For 20 crystals that contain tin we tabulate the shear modulus and volume per atom. These are computed results, obtained with SevenNet-l3i5+D3(BJ) using SevenNet. The column of mean atomic masses needs no calculation, since it comes straight from the formula.

```
crystal      structure  shear modulus (GPa)  mean atomic mass (u)  volume per atom (Å³)
Cs2SnI3Cl3         R3m                 4.77                 96.84                  38.4
Sn2I3Br           P3m1                 4.91                116.34                  38.6
CsRbSnF6         P-3m1                11.49                 50.12                  18.6
SnSe2        CdI2 type                15.18                 92.22                  26.2
Sn4Se5S3            Cm                16.34                 80.49                  24.9
HfSn2Se5S           Cm                17.13                 93.65                  25.0
ZnSn3O4           Pmm2                17.28                 60.69                  17.4
TiSnSe3S          P3m1                17.68                 72.59                  22.6
ZnSn5O6             Pm                20.02                 62.91                  17.5
MgSn3O4           Pmm2                20.41                 55.55                  17.5
PtSn2Se2S4        C2/m                21.25                 79.85                  21.6
PtSnS4            P2/m                24.45                 73.67                  20.0
WSnS4            P-6m2                27.38                 71.80                  19.4
CdSnO3             R32                44.04                 55.82                  13.3
Ge3SnBi4O14       R-3m                71.54                 63.48                  12.6
NaYSn2O6        P4/mmm                77.81                 44.53                  13.0
BaSrTiSnO6         I-4                84.38                 48.75                  13.2
GeSn3O8           P2/m                90.95                 46.40                  11.7
GeSnO4            Cmmm               102.69                 42.56                  11.0
HfSiSn2O8         Cmm2               106.48                 47.67                  11.2
```

The shear modulus ranges from 4.77 GPa for Cs2SnI3Cl3 up to 106.48 GPa for HfSiSn2O8. The volume per atom and the shear modulus tend to move in opposite directions: a larger volume per atom mostly goes with a lower shear modulus. One case running against this is PtSnS4, whose volume per atom (20.0 Å³) exceeds that of ZnSn3O4 (17.4 Å³) while its shear modulus (24.45 GPa) is higher than that of ZnSn3O4 (17.28 GPa). The mean shear modulus is 88.39 GPa among the 3 crystals that contain germanium and 31.24 GPa among those that do not.